Listed below are 7 films that contain oxygen with their minimum direct gap, ionisation energy and electron affinity. All values were computed with PBEsol using VASP 6.6.1. Structures: relaxed with PBE prior to these calculations.

| crystal | crystal structure | film | minimum direct gap (eV) | ionisation energy (eV) | electron affinity (eV) |
|---|---|---|---|---|---|
| ZnO(10-10) | wurtzite | 11.4 Å | 0.851 | 5.89 | 5.036 |
| Mg2ZnO3(001) | Immm | 18.1 Å | 1.446 | 4.44 | 2.998 |
| TiO2(001) | I4_1/amd | 12.1 Å | 1.750 | 6.26 | 4.892 |
| SnSiO4(110) | C222_1 | 15.8 Å | 2.609 | 8.29 | 5.834 |
| ScNbO4(001) | I4_1/a | 8.0 Å | 3.383 | 7.63 | 4.358 |
| ZrO2(100) | Pca2_1 | 13.3 Å | 3.594 | 7.24 | 3.649 |
| HfSiO4(110) | I4_1/amd | 4.7 Å | 3.866 | 7.89 | 4.023 |

The table shows a broad positive relation between ionisation energy and minimum direct gap: a higher ionisation energy usually accompanies a larger minimum direct gap. A deviation: SnSiO4(110) has ionisation energy 8.29 eV and minimum direct gap 2.609 eV, while ZrO2(100) has ionisation energy 7.24 eV and minimum direct gap 3.594 eV. Although the ionisation energy of SnSiO4(110) is higher, its minimum direct gap is smaller. The ionisation energy ranges from 4.44 eV for Mg2ZnO3(001) to 8.29 eV for SnSiO4(110).